### Computed band gaps for a set of crystals of space group P-3m1 that contain carbon

For 8 crystals of space group P-3m1 that contain carbon, the band gaps were calculated with PBEsol+SOC. The program used was GPAW 26.7.0. The table below shows the results. All structures had first been relaxed with PBEsol. The properties were then calculated with another method. The mean atomic mass follows from the chemical formula alone, so it is not a calculated result.

```
crystal   band gap (eV)  mean atomic mass (u)
Hf4Al2CN            0.0                 99.24
Cs2PdC2             1.5                 79.25
Rb2PdC2             1.4                 60.28
Zr2PC               0.0                 56.36
Zr2CN               0.0                 52.12
Zr2BC               0.0                 51.32
K2PdC2              1.3                 41.73
Na2PdC2             0.7                 35.28
```

The band gap does not follow the mean atomic mass in any clear way for these crystals. Averaged over the 4 crystals that contain palladium, the band gap is 1.2 eV. Averaged over the rest, it is 0.0 eV.